### Films that contain palladium with their computed density of states near the Fermi level and work function

For 8 films that contain palladium, the table gives the density of states near the Fermi level and work function. These are calculated values, obtained with PBEsol in VASP. The crystal structures were relaxed beforehand with PBE, a different method from the one used for the values here.

| crystal | crystal structure | film | DOS within 0.2 eV of the Fermi level (states/eV per atom) | work function (eV) |
|---|---|---|---|---|
| Pd2Pt(001) | I4/mmm | 17.8 Å | 2.1 | 5.18 |
| AuPd(11-20) | – | 7 Å, Pd at the surface | 0.8 | 5.03 |
| CoPdAs(010) | Pnma | 3.7 Å | 1.0 | 4.78 |
| Fe3CoNiPd(010) | Amm2 | 7.4 Å | 1.1 | 4.64 |
| Ti2ZnPd(110) | P4mm | 9.0 Å | 0.8 | 4.40 |
| HfPd2(110) | I4/mmm | 12.1 Å | 0.5 | 4.30 |
| Cd2Ag15Pd3(100) | – | 10 Å, Cd at the surface | 0.3 | 4.28 |
| HfPdBi(110) | I4mm | 11.9 Å | 0.7 | 4.02 |

The density of states near the Fermi level mostly follows the work function. Crystals whose work function is larger generally show a higher density of states near the Fermi level. Compare AuPd(11-20) with Fe3CoNiPd(010). The work function is 5.03 eV for AuPd(11-20) and 4.64 eV for Fe3CoNiPd(010), so AuPd(11-20) has the larger work function. Even so, its density of states near the Fermi level is lower: 0.8 states/eV per atom against 1.1 states/eV per atom. Of all entries, Pd2Pt(001) has the largest work function (5.18 eV) and HfPdBi(110) has the smallest work function (4.02 eV).